Crystals that contain lead and their computed band gaps

We computed band gaps with revPBE in GPAW for 13 crystals that contain lead, and the table gives the results. The crystal structures had been relaxed beforehand, using r2SCAN. The mean atomic mass in the table is not a calculated result: it follows directly from the chemical formula.

```
crystal        structure  band gap (eV)  mean atomic mass (u)
Li7Pb2              Cmmm            0.0                 51.44
Si3Sn6Pb              Cm            0.0                100.37
Pb2SeS              Pmm2            0.4                131.36
SnPb3Te4          P4/mmm            0.5                156.34
Pb4TeSeS2           Fmm2            0.5                137.44
Pb2TeS              Pmm2            0.6                143.51
Zn4Cd2SnPbTe8         Pm            0.9                114.57
TiSnPb2O6         P4/mmm            1.9                 67.70
PbTiO3              I4/m            2.3                 60.61
SrTl2PbI6           C2/m            2.5                146.50
HfSnPb2O6         P4/mmm            2.5                 80.76
CaZr2PbO6         P4/mmm            3.0                 52.57
Pb2SO5              C2/m            3.2                 65.81
```

Averaged over the 5 crystals that contain oxygen, the band gap is 2.6 eV, compared with 0.7 eV for the rest. There is no obvious pattern linking the mean atomic mass to the band gap in these results.